What follows are the calculated electron mean free path at 300 K, basal-plane phonon-limited resistivity at 300 K and longitudinal speed of sound of 16 crystals that contain aluminium. The method was PBEsol, and the program was the unnamed code.

\begin{tabular}{lrrrr}
\hline
crystal & structure & electron mean free path at 300 K (nm) & basal-plane phonon-limited resistivity at 300 K (μΩ cm) & longitudinal speed of sound (km/s) \\
\hline
TiAl2W5 & P-4m2 & 4 & 84.5 & 5.460 \\
Al5RhWMo & P4/mmm & 2 & 60.7 & 5.945 \\
BaAlSi & P-6m2 & 3 & 56.1 & 5.117 \\
HfAlWC & P-6m2 & 3 & 51.5 & 5.451 \\
Sc3Al3Ga2Ir & P-62m & 9 & 33.0 & 6.001 \\
NbAl2W5 & P-4m2 & 9 & 24.1 & 5.546 \\
TiAlMoC & P6\_3mc & 7 & 18.3 & 7.777 \\
Al3CoRh & P3m1 & 5 & 18.0 & 6.638 \\
Ti4AlSiN2 & P-6m2 & 7 & 16.8 & 8.620 \\
ZrTaAlC & P6\_3mc & 12 & 16.3 & 6.221 \\
NbAlWC & P-6m2 & 8 & 15.3 & 6.292 \\
Al3Ni2Rh & P-3m1 & 12 & 10.7 & 6.152 \\
TiAl3 & I4/mmm & 15 & 9.7 & 8.260 \\
Al3NiRhRu & P4mm & 25 & 8.5 & 6.838 \\
AlCu2Pt & I-4m2 & 15 & 8.3 & 4.842 \\
Al4CuIr5 & P4/mmm & 35 & 5.8 & 5.446 \\
\hline
\end{tabular}

The basal-plane phonon-limited resistivity at 300 K and the longitudinal speed of sound do not follow each other in any obvious way. Among the crystals, 4 contain titanium. Their mean longitudinal speed of sound is 7.529 km/s, compared with 5.874 km/s for the others. The longitudinal speed of sound spans a range from 4.842 km/s for AlCu2Pt to 8.620 km/s for Ti4AlSiN2.